Calculated values of defect formation energy and gap between filled and empty levels for 9 point defects in crystals that contain aluminium follow. All runs used PBE in VASP.

```
crystal     crystal structure                                            defect  defect formation energy (eV)  gap between filled and empty levels (eV)
AlAs              zinc blende               Al-on-As antisite, cell of 32 atoms                           4.7                                      0.00
Al2SbP                  P-4m2                Al-on-P antisite, cell of 32 atoms                           2.9                                      0.00
AlGa2As3                   Pm        As vacancy (site 5 of 6), cell of 23 atoms                           2.9                                      0.00
Al2GaIn3P6              P-4m2         P vacancy (site 3 of 3), cell of 23 atoms                           2.6                                      0.00
Al6As3PN2                P31m               Al-on-As antisite, cell of 36 atoms                           2.6                                      0.00
AlGaIn2N4                 I-4                       N vacancy, cell of 31 atoms                           2.4                                      0.00
AlBP2                      Pm  P-on-Al antisite (site 3 of 3), cell of 24 atoms                           2.0                                      0.00
GaAlAs2                 P-4m2               As-on-Ga antisite, cell of 32 atoms                           1.9                                      0.22
AlInO3                   C2/m               Al-on-In antisite, cell of 30 atoms                          -3.0                                      2.27
```

The highest defect formation energy belongs to the Al-on-As antisite in AlAs, the lowest to the Al-on-In antisite in AlInO3. As a rule, a higher defect formation energy goes with a smaller gap between filled and empty levels in this table. The 3 crystals that contain indium have a mean defect formation energy of 0.7 eV, the others one of 2.8 eV.

The pure elements serve as the reservoir for exchanged atoms, and every defect is neutral.